The table lists the energy above the bulk, layer spacing, density of states near the Fermi level and mean nearest-neighbour distance of 6 sheets that contain phosphorus, all calculated with PBE+D3(BJ) in the unnamed code.

```
crystal       form  energy above the bulk (J/m²)  layer spacing (Å)  DOS within 0.2 eV of the Fermi level (states/eV per atom)  mean nearest-neighbour distance (Å)
As4P3I3   2 layers                         0.386              7.241                                                      0.344                               2.4605
NiPS3     2 layers                         0.388              6.190                                                      0.249                               2.1262
TiGePTe2  3 layers                         0.597              9.941                                                      0.445                               2.6517
MoPBr     2 layers                         1.114              6.222                                                      0.536                               2.4962
MoPI      2 layers                         1.330              6.219                                                      0.491                               2.5530
WPI       2 layers                         1.432              6.244                                                      0.494                               2.5596
```

At the top of the range in energy above the bulk stands WPI with 1.432 J/m². At the bottom stands As4P3I3 with 0.386 J/m². A higher energy above the bulk usually goes with a higher density of states near the Fermi level, although the trend is not strict. NiPS3 and As4P3I3 run against this trend: NiPS3 has the higher energy above the bulk (0.388 J/m² against 0.386 J/m²), yet its density of states near the Fermi level is lower, 0.249 states/eV per atom against 0.344 states/eV per atom.